For 11 crystals that contain cobalt, we calculated the magnetocrystalline anisotropy per volume and Fermi velocity with PBEsol, using VASP. The results are given below. Mean atomic masses are obtained from the formula and are not results of the calculations.

| crystal | structure | magnetic anisotropy per volume, positive for an easy axis (MJ/m³) | mean Fermi velocity (×10⁵ m/s) | mean atomic mass (u) |
|---|---|---|---|---|
| CoPt3 | Cu3Au type | 0.0 | 3.37 | 161 |
| Co2PdPt | Pmmm | 5.4 | 3.10 | 105 |
| Sc2CoPb | P4/mmm | 0.0 | 4.21 | 89 |
| CoAg | R-3m | -1.2 | 3.24 | 83 |
| CoPd | Pmma | 0.1 | 2.70 | 83 |
| Sc2InCo | P4/mmm | 0.0 | 4.23 | 66 |
| CrCo2Ge | Heusler | 0.0 | 1.92 | 61 |
| CoNi | WC type | 1.3 | 3.20 | 59 |
| CoNi2 | CdI2 type | 1.5 | 3.09 | 59 |
| FeCo2Ni | Pmm2 | -0.8 | 2.57 | 58 |
| FeCo2Si | Heusler | 0.0 | 2.53 | 50 |

Ordering the crystals by mean atomic mass does not produce a recognizable trend in the magnetocrystalline anisotropy per volume.